## Computed formation energy and lattice parameter a for crystals of space group P4/nmm that contain tellurium

In this section I turn to 12 crystals of space group P4/nmm that contain tellurium. Their formation energy and lattice parameter a, as listed below, come from calculations with MACE-MPA-0 that I carried out in MACE 0.3.16.

| crystal | formation energy (eV/atom) | a (Å) |
|---|---|---|
| As2Te2O | -0.154 | 3.830 |
| CuBiTeO | -0.648 | 4.047 |
| LaCuTeO | -1.970 | 4.149 |
| Bi2Te2O | -0.554 | 4.205 |
| NdSbTe | -1.198 | 4.358 |
| PrSbTe | -1.203 | 4.371 |
| Ca2TeSe | -1.835 | 4.390 |
| LaScTe | -0.991 | 4.404 |
| LaSbTe | -1.306 | 4.426 |
| SnPbTeSe | -0.433 | 4.458 |
| La2SbTe3 | -1.371 | 4.476 |
| TlAgTe | -0.243 | 4.643 |

The highest formation energy in the table belongs to As2Te2O and the lowest to LaCuTeO. Between formation energy and lattice parameter a the table shows no evident connection. The 4 crystals that contain lanthanum have a mean formation energy of -1.409 eV/atom, the others one of -0.783 eV/atom.